## Density and lattice parameter a across crystals of the NiAs type that contain gold

The table lists the density and lattice parameter a of 6 crystals of the NiAs type that contain gold, calculated with LDA in Quantum ESPRESSO 7.5. The mean atomic mass column reflects the formula of each crystal, not a computed value.

```
crystal,mean atomic mass (u),density (g/cm³),a (Å)
LiAu,102,9.980,3.8372
MgAu,111,9.293,4.1354
ZnAu,131,12.503,3.8808
CdAu,155,12.432,4.2204
AuSn,158,11.966,4.2911
AuHg,199,15.467,4.2755
```

AuSn has the largest lattice parameter a in the table, at 4.2911 Å, and LiAu the smallest, at 3.8372 Å. The mean atomic mass and the lattice parameter a mostly increase together across the table. One exception is ZnAu compared with MgAu. Its mean atomic mass is higher (131 u against 111 u), while its lattice parameter a is smaller (3.8808 Å against 4.1354 Å).